Listed here are 12 crystals of space group I-4 with their effective hole mass and volume per atom. These are calculated values, obtained with PBEsol in GPAW, not measurements.

| crystal | hole mass (mₑ) | volume per atom (Å³) |
|---|---|---|
| YTaSi2O8 | 1.49 | 9.915 |
| YTlGe2N4 | 0.94 | 14.304 |
| SrMo2PbO8 | 1.98 | 14.494 |
| Li2ZnSnS4 | 0.54 | 21.120 |
| MgAg2GeS4 | 0.55 | 21.819 |
| BeCdGe2As4 | 0.08 | 22.249 |
| Al4GaAs5 | 0.20 | 22.979 |
| LiIn2CuSe4 | 0.22 | 24.899 |
| MgAg2GeSe4 | 0.18 | 25.242 |
| SnPbS4 | 0.42 | 27.362 |
| Zn4HgTe5 | 0.15 | 28.968 |
| Al2HgTe4 | 0.24 | 31.566 |

The largest effective hole mass in the table belongs to SrMo2PbO8 (1.98 mₑ). The smallest effective hole mass belongs to BeCdGe2As4 (0.08 mₑ). As a rule, crystals with a larger volume per atom have a smaller effective hole mass, though the tendency is not strict. Compare Al2HgTe4 with BeCdGe2As4: the volume per atom of Al2HgTe4 is larger (31.566 Å³ against 22.249 Å³), while its effective hole mass is larger (0.24 mₑ against 0.08 mₑ). This runs against the tendency. YTlGe2N4 and SrMo2PbO8 have nearly the same volume per atom (14.304 Å³ and 14.494 Å³), but clearly different effective hole masses: 0.94 mₑ and 1.98 mₑ.